The table gives calculated values of the minimum direct gap, electron affinity and ionisation energy for 9 films that contain copper. The calculations were done in VASP with PBEsol. Before these calculations, the crystal structures were relaxed with PBE, which is another method.

| crystal | crystal structure | film | minimum direct gap (eV) | electron affinity (eV) | ionisation energy (eV) |
|---|---|---|---|---|---|
| TiCu4S4(001) | I-42m | 21.4 Å | 1.45 | 4.659 | 5.60 |
| InCuO2(11-20) | R3m | 3.5 Å | 1.04 | 4.452 | 5.27 |
| InCuSe2(110) | I-42d | 6.2 Å | 0.94 | 4.433 | 5.23 |
| Cu2O(111) | Pn-3m | 12.4 Å | 0.43 | 4.422 | 4.85 |
| GaCuSe2(110) | I-42d | 8.0 Å | 0.97 | 4.228 | 5.20 |
| CuCl(10-10) | wurtzite | 6.6 Å | 1.15 | 4.080 | 5.23 |
| GaCuTe2(110) | I-42d | 8.6 Å | 0.95 | 3.931 | 4.82 |
| CaCuP(11-20) | P6_3/mmc | 8.1 Å | 0.72 | 3.004 | 3.73 |
| RbCuTe(100) | P4/nmm | 4.7 Å | 0.53 | 1.893 | 2.42 |

Looking at the electron affinity, the two ends of the range are TiCu4S4(001) with 4.659 eV and RbCuTe(100) with 1.893 eV. Crystals with a larger electron affinity mostly have a higher ionisation energy as well, although this is a tendency and not a strict rule. An exception is Cu2O(111): its electron affinity is larger than that of CuCl(10-10) (4.422 eV against 4.080 eV), yet its ionisation energy is lower (4.85 eV against 5.23 eV).